This table covers 7 crystals that contain silicon. The columns give band gap and effective hole mass, calculated with PBEsol in VASP.

| crystal | structure | band gap (eV) | hole mass (mₑ) |
|---|---|---|---|
| TiSi2SnO8 | I-4m2 | 2.793 | 1.93 |
| Sr2SiGeO6 | Pmma | 1.041 | 1.06 |
| Zr2SiN4 | I-42d | 1.283 | 1.05 |
| CrSi2 | P6_422 | 0.336 | 1.05 |
| Ba3Si2 | P4_32_12 | 0.373 | 1.02 |
| KSiAsO | R3m | 0.409 | 0.99 |
| CaSiO3 | cubic perovskite | 3.865 | 0.86 |

Sorting by band gap gives no clear order in the effective hole mass. The effective hole mass is largest for TiSi2SnO8 (1.93 mₑ) and smallest for CaSiO3 (0.86 mₑ).